The table below lists minimum optical phonon frequency, mean nearest-neighbour distance and Fermi velocity for 10 crystals of two elements, calculated with PBE in the unnamed code. Unlike the other columns, the mean atomic mass is taken from the formula rather than calculated.

```
crystal   structure  mean atomic mass (u)  min. optical phonon at Γ (cm⁻¹)  mean nearest-neighbour distance (Å)  mean Fermi velocity (×10⁵ m/s)
TiNi         P2_1/m                  53.3                              150                                2.544                             2.0
LaC2         I4/mmm                  54.3                              271                                1.743                             7.0
AlRh        WC type                  64.9                              224                                2.554                             5.0
AlSn        WC type                  72.8                              121                                2.944                            12.1
ZrNb2          Fmmm                  92.3                               71                                2.808                             4.0
GaSn          I-4m2                  94.2                               28                                2.885                            10.9
LuGa3    Cu3Au type                  96.0                               92                                2.980                             8.0
NaTl          Fd-3m                 113.7                               57                                3.329                             6.7
PtRu2        I4/mmm                 132.4                              113                                2.642                             5.3
PtBi      NiAs type                 202.0                               66                                2.848                             8.9
```

The highest minimum optical phonon frequency in the table belongs to LaC2 (271 cm⁻¹), the lowest to GaSn (28 cm⁻¹). On the whole, the mean nearest-neighbour distance falls as the minimum optical phonon frequency rises: where the minimum optical phonon frequency is higher, the mean nearest-neighbour distance is mostly smaller. Compare AlSn and ZrNb2: minimum optical phonon frequency 121 cm⁻¹ and 71 cm⁻¹, mean nearest-neighbour distance 2.944 Å and 2.808 Å. Here the crystal with the higher minimum optical phonon frequency has the larger mean nearest-neighbour distance, against the trend.